## Minimum direct gaps for crystals that contain copper

I computed minimum direct gaps for 11 crystals that contain copper with LAK, using VASP. The results are in the table. Before computing the values, I relaxed the structures with PBEsol. I took the mean atomic mass from the formula, not from the calculations.

| crystal | minimum direct gap (eV) | mean atomic mass (u) |
|---|---|---|
| YCuO2 (R-3m) | 3.0 | 46.11 |
| ScCuW2O8 (P2) | 1.1 | 50.35 |
| In2CuAsS2 (I-4m2) | 0.2 | 72.04 |
| CuAuIBr (Pmm2) | 0.5 | 116.83 |
| CdCu2SnSe4 (I-42m) | 0.2 | 84.26 |
| AlGaCu2O4 (Pnnm) | 2.0 | 35.97 |
| YCuO2 (P6_3/mmc) | 3.1 | 46.11 |
| CuAgO (P4_322) | 0.7 | 62.47 |
| Ga5CuSe8 (P-42m) | 1.3 | 74.57 |
| KCu3S2 (C2/m) | 1.1 | 48.98 |
| Cu4SO (P-43m) | 1.6 | 50.37 |

- Crystals that contain oxygen (6 of them) show a mean minimum direct gap of 1.9 eV. The others show 0.7 eV.
- A larger minimum direct gap tends to go with a lower mean atomic mass, though not in every case.
- Ga5CuSe8 and CuAgO go against this. Ga5CuSe8 has the larger minimum direct gap (1.3 eV against 0.7 eV), yet its mean atomic mass is higher: 74.57 u against 62.47 u.